## Calculated band gap, effective hole mass and effective electron mass for crystals of space group Cm

The table below lists band gap, effective hole mass and effective electron mass for 14 crystals of space group Cm, calculated with PBEsol in VASP.

```
crystal,band gap (eV),hole mass (mₑ),electron mass (mₑ)
Cd8Te6SeS,0.4,0.1,0.056
ZnCd2Te3,0.7,0.2,0.063
Cd4TeSeS2,0.4,0.2,0.070
Zn4Be2Te3Se3,1.3,0.3,0.152
Y3Ga3In2N8,1.1,1.4,0.156
SiGe2Sn3N8,0.7,0.8,0.157
Al4GaSb5,0.9,0.1,0.192
Zn2CdSn3O6,1.1,0.3,0.201
Al2GaSb2P,0.7,0.2,0.229
ZrTiSnPb3O9,2.5,0.7,0.358
YSc4In2N7,0.8,0.5,0.365
Na4SiGeO6,3.3,3.7,0.447
ZrTi3O8,2.3,2.7,0.662
Hf3Ti3N4O6,1.9,1.5,0.978
```

In most pairs of crystals, the one with the larger band gap also has the larger effective electron mass. Compare Zn4Be2Te3Se3 and Al2GaSb2P: band gap 1.3 eV and 0.7 eV, effective electron mass 0.152 mₑ and 0.229 mₑ. Here the crystal with the larger band gap has the smaller effective electron mass, against the trend. The calculations do not establish that each of these crystals can be made. Some of them are, for now, only on paper.